A table of electron affinity, minimum direct gap and ionisation energy for films that contain sulfur

We used VASP with HSE06 to calculate the electron affinity, minimum direct gap and ionisation energy of 8 films that contain sulfur, and the table summarizes what came out. The geometries used here come from earlier relaxations with PBEsol.

| crystal | crystal structure | film | electron affinity (eV) | minimum direct gap (eV) | ionisation energy (eV) |
|---|---|---|---|---|---|
| Zn3CdHgS5(11-20) | R3m | 5.9 Å | 3.709 | 2.823 | 6.532 |
| CdS(110) | zinc blende | 6.2 Å | 3.677 | 2.807 | 6.485 |
| Zn7Al7As2P5S7(11-20) | – | 13 Å, As at the surface | 3.793 | 2.799 | 6.328 |
| MgHg2Te2S(100) | Imm2 | 6.7 Å | 4.136 | 1.394 | 5.531 |
| PdSeS(010) | P2_1/c | 8.5 Å | 4.685 | 0.946 | 5.282 |
| CdPb3S4(11-20) | R-3m | 10.2 Å | 3.873 | 1.207 | 5.024 |
| Sc2GeS4(100) | I-4m2 | 7.8 Å | 3.577 | 1.728 | 4.971 |
| Sr4Ca6S5F10(11-20) | – | 10 Å, Sr at the surface | 1.054 | 3.620 | 4.623 |

The minimum direct gap and the electron affinity broadly move in opposite directions: a larger minimum direct gap usually comes with a smaller electron affinity. Zn3CdHgS5(11-20) and Sc2GeS4(100) run against this tendency. Although the minimum direct gap of Zn3CdHgS5(11-20) is larger, 2.823 eV as against 1.728 eV, its electron affinity (3.709 eV) is larger than that of Sc2GeS4(100) (3.577 eV). Sr4Ca6S5F10(11-20) stands out with the largest minimum direct gap, 3.620 eV, whereas the smallest value, 0.946 eV, is found for PdSeS(010).